I ran PBE calculations in CP2K for 11 crystals of space group I-4m2. The table gives the resulting minimum direct gap, mean nearest-neighbour distance and formation energy for each of them.

```
crystal	minimum direct gap (eV)	mean nearest-neighbour distance (Å)	formation energy (eV/atom)
Hf2SiSnO8	3.40	1.85	-2.6841
Al2GaN3	3.11	1.92	-1.1186
LaTaSi2O8	3.07	1.75	-2.7695
TiSi2SnO8	2.48	1.71	-2.3219
ZrSi2SnO8	2.19	1.73	-2.5001
Mg3Te2S	1.87	2.68	-0.9728
Si4PbC5	1.09	1.95	0.2015
AlGa2In2N5	0.70	2.01	-0.3937
ZrHfSi2Se8	0.70	2.38	-0.7097
Al2InSbAs2	0.48	2.58	-0.2766
Ga5SbAs2P2	0.18	2.47	-0.3174
```

Of all entries, Mg3Te2S has the largest mean nearest-neighbour distance, at 2.68 Å, and TiSi2SnO8 the smallest, at 1.71 Å. A larger mean nearest-neighbour distance tends to come with a smaller minimum direct gap here, although the pattern is not strict.

Not every pair fits. The minimum direct gap of Hf2SiSnO8 is larger than that of TiSi2SnO8 (3.40 eV against 2.48 eV), although the mean nearest-neighbour distance of Hf2SiSnO8 is larger (1.85 Å against 1.71 Å). I also find an exception in Al2GaN3 and ZrSi2SnO8. With a larger mean nearest-neighbour distance than ZrSi2SnO8 (1.92 Å versus 1.73 Å), Al2GaN3 still has a larger minimum direct gap, 3.11 eV versus 2.19 eV. I find Al2GaN3 and Si4PbC5 nearly matched in mean nearest-neighbour distance (1.92 Å, 1.95 Å), while their minimum direct gap values (3.11 eV, 1.09 eV) are clearly different.